For 9 crystals that contain phosphorus, we calculated Poisson's ratio and Debye temperature with r2SCAN+D3(BJ) as implemented in GPAW, and the results are collected below.

```
crystal       structure  Poisson's ratio  elastic Debye temperature (K)
BP          zinc blende            0.120                         1106.1
GaBP2             P-4m2            0.209                          638.2
AlBP2               R3m            0.214                          718.6
LiPSe2             C2/m            0.222                          247.6
AlGa2P3           I-4m2            0.255                          476.9
AlGaSbP            Pmm2            0.255                          358.4
GaIn3P4            Amm2            0.282                          331.1
GaIn3Sb2P2         Amm2            0.288                          255.2
InP         zinc blende            0.290                          304.9
```

The highest Poisson's ratio in the table belongs to InP (0.290), the lowest to BP (0.120). As a rule, crystals with a higher Debye temperature here have a lower Poisson's ratio, though not every pair follows it. The tendency does not hold for GaIn3P4 compared with LiPSe2. Although the Debye temperature of GaIn3P4 is higher, at 331.1 K against 247.6 K, its Poisson's ratio of 0.282 is higher than the 0.222 of LiPSe2. A mean Poisson's ratio of 0.181 holds for the 3 crystals that contain boron, while the rest average 0.265.